Here you find calculated formation energy and band gap for 8 crystals of space group P2_1/c. The method is rVV10, and the program is VASP 6.6.1. No calculation is needed for the mean atomic mass. The formula gives it.

```json
[
  {"crystal": "H2C4NO", "mean atomic mass (u)": 10.0, "formation energy (eV/atom)": -0.194, "band gap (eV)": 2.98},
  {"crystal": "H2C4SN", "mean atomic mass (u)": 12.0, "formation energy (eV/atom)": -0.007, "band gap (eV)": 2.76},
  {"crystal": "TeH4CN2", "mean atomic mass (u)": 21.5, "formation energy (eV/atom)": -0.094, "band gap (eV)": 2.76},
  {"crystal": "H3C4O", "mean atomic mass (u)": 8.4, "formation energy (eV/atom)": -0.196, "band gap (eV)": 2.65},
  {"crystal": "H2SeC4N", "mean atomic mass (u)": 17.9, "formation energy (eV/atom)": 0.095, "band gap (eV)": 2.59},
  {"crystal": "H3SeC4", "mean atomic mass (u)": 16.3, "formation energy (eV/atom)": 0.084, "band gap (eV)": 2.16},
  {"crystal": "MoO3", "mean atomic mass (u)": 36.0, "formation energy (eV/atom)": -2.137, "band gap (eV)": 1.74},
  {"crystal": "TeH3C4", "mean atomic mass (u)": 22.3, "formation energy (eV/atom)": 0.156, "band gap (eV)": 1.72}
]
```

Crystals with a larger band gap tend to have a lower mean atomic mass. The trend is not strict. For TeH4CN2 the band gap is 2.76 eV, for H3SeC4 it is 2.16 eV. So TeH4CN2 has the larger band gap. But the mean atomic mass of TeH4CN2 (21.5 u) is higher than that of H3SeC4 (16.3 u). For MoO3 and TeH3C4, the band gap is close: 1.74 eV versus 1.72 eV. The mean atomic mass is not close: 36.0 u versus 22.3 u.